Listed below are 14 crystals of space group P-3m1, each with its formation energy, density, volume per atom and minimum direct gap as calculated with SCAN in VASP.

\begin{tabular}{lrrrr}
\hline
crystal & formation energy (eV/atom) & density (g/cm³) & volume per atom (Å³) & minimum direct gap (eV) \\
\hline
LaLuAl2O6 & -3.4904 & 6.271 & 12.28 & 4.3 \\
BaHfP2O8 & -3.1972 & 4.713 & 14.85 & 5.2 \\
Sr2CaO3 & -3.1032 & 4.559 & 15.98 & 4.0 \\
Sr2CaS3 & -2.4606 & 3.322 & 25.95 & 3.4 \\
K2PtF6 & -2.4118 & 4.982 & 14.34 & 3.2 \\
Sr2CaSe3 & -2.3131 & 4.294 & 29.15 & 3.3 \\
Na2PtF6 & -2.2617 & 5.469 & 11.98 & 3.0 \\
Li2AlRhO4 & -2.0551 & 4.050 & 10.65 & 2.0 \\
CsMo2BiO8 & -2.0444 & 4.208 & 21.76 & 3.9 \\
Sr2CaTe3 & -1.9167 & 4.613 & 35.89 & 2.9 \\
Ag2PtF6 & -1.4332 & 7.683 & 12.60 & 2.5 \\
KAgCl2 & -1.3681 & 3.595 & 25.16 & 3.2 \\
KAgI2 & -1.0292 & 4.741 & 35.09 & 2.9 \\
CsAu3Te2 & -0.4922 & 7.744 & 34.99 & 2.3 \\
\hline
\end{tabular}

Where the minimum direct gap is larger, the formation energy is usually lower. Against this tendency, KAgCl2 has a larger minimum direct gap than Li2AlRhO4 (3.2 eV against 2.0 eV) but a higher formation energy (−1.3681 eV/atom against −2.0551 eV/atom). Splitting the table, the 5 crystals that contain oxygen average 3.9 eV in minimum direct gap, and the rest 3.0 eV.